Calculated minimum direct gaps of crystals of space group P3m1

In the following table I have gathered the minimum direct gaps of 8 crystals of space group P3m1, which were obtained from HSE06+D3(BJ) calculations carried out in the unnamed code. All calculations were done on structures that had previously been relaxed with PBEsol. The column for mean atomic mass follows from the formula alone and is therefore not a calculated result.

```
crystal,minimum direct gap (eV),mean atomic mass (u)
GaInN2,1.310,53.1
YAlN2,3.667,36.0
B3Sb2P,1.661,51.2
GaAlN2,4.066,31.2
GaIn2As3,0.413,87.4
ScAlN2,4.421,25.0
InAlN2,1.730,42.5
ScInN2,2.200,46.9
```

At 4.421 eV, the minimum direct gap of ScAlN2 is the largest in the table, whereas GaIn2As3 has the smallest minimum direct gap, with 0.413 eV. Crystals with a larger minimum direct gap tend to have a lower mean atomic mass, although this is a general tendency and not a strict rule. Not all crystals fit this pattern, as the case of ScInN2 and InAlN2 shows: the minimum direct gap of ScInN2 is larger (2.200 eV against 1.730 eV), while its mean atomic mass is higher (46.9 u against 42.5 u). A mean minimum direct gap of 3.471 eV is found for the 4 crystals that contain aluminium, against 1.396 eV for all the others.